Formation energy and bulk modulus of crystals that contain iron

The table lists the formation energy and bulk modulus of 15 crystals that contain iron, calculated with PET-OMat-S in UPET 0.3.1.

```
crystal	structure	formation energy (eV/atom)	bulk modulus (GPa)
CrFe3	P-6m2	0.12	182
MnCr2Fe	P4/mmm	0.10	159
MnFeCo2	Cmm2	0.06	130
CrFeCN	P3m1	0.03	201
Fe4CoNi2	R-3m	0.02	166
FeCo8	I4/mmm	0.01	174
Fe2NiPd	Pmm2	0.00	151
Fe5Co6NiPt2	P4mm	-0.06	183
FeNi3Pt4	P4mm	-0.11	159
FeCo2Te4	C2/m	-0.12	48
CrFeB8	C2/m	-0.21	268
FeCo2PtB4	Pm	-0.23	283
MnFe3Pt4	I4/mmm	-0.25	174
Mn3FeCo4B4	Amm2	-0.31	207
Li3FeN2	Ibam	-0.45	95
```

Among the crystals listed, the bulk modulus gives no clear indication of the formation energy.